# Band gaps for crystals of space group P2

We calculated the band gaps of 12 crystals of space group P2 with PBE, using CP2K. The values are collected below. Structure relaxation was done earlier, with PBEsol. Mean atomic masses come directly from the formulas, not from the calculations.

```
crystal    mean atomic mass (u)  band gap (eV)
K5NaSb2O8                    37            1.9
YScNb2O8                     37            3.4
MgTiTa2O8                    47            2.8
MgZnW2O8                     49            3.1
MgCdW2O8                     53            3.2
ZnCdW2O8                     56            3.0
MgHgW2O8                     60            2.5
AlGaHgS4                     61            2.0
NiCu2Ag                      73            0.0
CoCu2Ag                      73            0.0
Cu2AgPt                     108            0.0
Cd2TeSe                     108            0.2
```

- The band gap follows no single direction down the group: MgZnW2O8 3.1 eV, MgCdW2O8 3.2 eV, MgHgW2O8 2.5 eV.
- There is a general tendency for the mean atomic mass to be lower in crystals where the band gap is larger.
- ZnCdW2O8 and K5NaSb2O8 break the pattern. ZnCdW2O8 has the larger band gap, 3.0 eV to 1.9 eV, but its mean atomic mass is higher, 56 u to 37 u.
- The same happens for MgCdW2O8 compared with MgTiTa2O8. With 3.2 eV against 2.8 eV, MgCdW2O8 has the larger band gap of the two, while its mean atomic mass (53 u) is higher than that of MgTiTa2O8 (47 u).
- Crystals that contain copper (3 of them) average 0.0 eV in band gap, compared with 2.5 eV for the remaining entries.